The density, elastic constant C44 and elastic constant C12 of crystals that contain tantalum

We calculated the density, elastic constant C44 and elastic constant C12 of 10 crystals that contain tantalum with SevenNet-0, using SevenNet, and collect the results here.

| crystal | structure | density (g/cm³) | C44 (GPa) | C12 (GPa) |
|---|---|---|---|---|
| TaCoW2 | F-43m | 16.5 | 54.93 | 266.52 |
| TaCo6W | P4/mmm | 12.5 | 98.92 | 226.73 |
| Ta3Nb2N5 | P-6m2 | 12.0 | 144.03 | 218.81 |
| Ta3Cu2 | I4/mmm | 13.9 | 36.66 | 193.21 |
| Hf3TaW2N6 | P-6 | 13.8 | 54.12 | 175.86 |
| TaWMoP3 | R3 | 10.2 | 97.81 | 158.63 |
| Ba3Zr2TaO9 | P4/mmm | 6.8 | 69.60 | 88.51 |
| LuTaSe4 | P-4m2 | 8.0 | 8.46 | 83.95 |
| TaSi3Ge4 | P-43m | 5.0 | 12.99 | 80.98 |
| YTaSi2O8 | I-4m2 | 5.5 | 74.52 | 61.00 |

As a rule, the elastic constant C12 is higher where the density is higher, with some exceptions. Compare Ta3Cu2 and TaCo6W. The density is higher for Ta3Cu2 (13.9 g/cm³ against 12.5 g/cm³), but the elastic constant C12 of Ta3Cu2 is lower (193.21 GPa against 226.73 GPa), contrary to the trend. The elastic constant C12 is highest for TaCoW2, with 266.52 GPa, and lowest for YTaSi2O8, with 61.00 GPa.